# Outward shift of the neighbours and defect formation energy across point defects in crystals that contain carbon

Each row is one of 6 point defects in crystals that contain carbon, with its outward shift of the neighbours and defect formation energy as calculated with PBE+D3(BJ) in VASP.

```
crystal,crystal structure,defect,mean outward shift of neighbours (Å),defect formation energy (eV)
SnC,P6_3mc,"C vacancy (site 1 of 2), cell of 31 atoms",-0.071,1.871
Be3CS,P3m1,"Be vacancy (6-fold site), −1.2% biaxial strain in the (0001) plane, cell of 34 atoms",-0.061,2.094
CuC2S2N2,P-1,"Cu vacancy, cell of 27 atoms",0.246,2.111
YCBr,C2/m,"Br-on-C antisite, cell of 24 atoms",0.180,2.613
Ge2CO2,I-4m2,"Ge-on-C antisite, cell of 25 atoms",0.325,3.022
SiC,P6_3mc,"Si vacancy (site 2 of 2), cell of 31 atoms",0.235,7.101
```

Nothing in the table has an outward shift of the neighbours above that of the Ge-on-C antisite in Ge2CO2, 0.325 Å, or below that of the C vacancy in SnC, -0.071 Å. On the whole, outward shift of the neighbours and defect formation energy go up together, in the sense that crystals whose outward shift of the neighbours is larger mostly have a higher defect formation energy. Take the Cu vacancy in CuC2S2N2 and the Br-on-C antisite in YCBr, though. The outward shift of the neighbours of the Cu vacancy in CuC2S2N2 is larger, 0.246 Å to 0.180 Å, but its defect formation energy, at 2.111 eV, is lower than the 2.613 eV of the Br-on-C antisite in YCBr.

Energies of the defects are for atoms exchanged with the pure elements, and the defects are neutral.